# Computed lattice parameter a, Fermi velocity, elastic constant C12 and Drude plasma energy for crystals of the Cu3Au type

What follows is a set of 7 crystals of the Cu3Au type, with the lattice parameter a, Fermi velocity, elastic constant C12 and Drude plasma energy of each worked out by calculation with PBE in GPAW 26.7.0.

```
crystal  a (Å)  mean Fermi velocity (×10⁵ m/s)  C12 (GPa)  Drude plasma energy (eV)
Ag3Au    4.148                            10.5      92.30                       8.2
Cu3Au    3.795                             8.6     121.81                       7.3
LuGa3    4.217                             8.0      44.46                       7.3
LuAl3    4.192                             7.0      39.24                       6.1
TiPt3    3.948                             2.6     182.79                       2.3
Ni3Si    3.508                             1.6     164.12                       1.8
Ni3Ge    3.577                             1.6     150.22                       1.7
```

TiPt3 has the highest elastic constant C12 in the table, 182.79 GPa, and LuAl3 the lowest elastic constant C12, 39.24 GPa. As a loose trend, the lattice parameter a is smaller in those crystals whose elastic constant C12 is higher. The comparison of TiPt3 with Ni3Ge goes against the trend. With 182.79 GPa to 150.22 GPa, TiPt3 has the higher elastic constant C12, but with 3.948 Å to 3.577 Å, its lattice parameter a is the larger of the two.